The table lists shear modulus and transverse speed of sound for 9 crystals that contain ruthenium. All values were calculated with r2SCAN in the unnamed code. These calculations do not show whether all of these crystals can be made. Some exist only on paper.

| crystal | structure | shear modulus (GPa) | transverse speed of sound (km/s) |
|---|---|---|---|
| VRuGe2 | Heusler | 15.86 | 1.4 |
| Sr2LiRuO6 | I4/m | 38.25 | 2.7 |
| In2Ru | P4/mmm | 60.98 | 2.6 |
| Sc2AlRu | P4/mmm | 65.39 | 3.6 |
| Ti2CuRu | P4/mmm | 70.82 | 3.1 |
| Sr3ZrTiRuO9 | P3m1 | 95.41 | 4.1 |
| FeCoRuGe | P3m1 | 99.59 | 3.2 |
| Al4NiPtIrRu | Pmmm | 100.49 | 3.1 |
| Ru8W | I4/mmm | 175.30 | 3.6 |

- The trend is positive. A higher transverse speed of sound usually comes with a higher shear modulus.
- Sc2AlRu and Al4NiPtIrRu form an exception. Sc2AlRu has a higher transverse speed of sound (3.6 km/s against 3.1 km/s). Its shear modulus is lower all the same (65.39 GPa against 100.49 GPa).
- The shear modulus spans from 15.86 GPa for VRuGe2 to 175.30 GPa for Ru8W.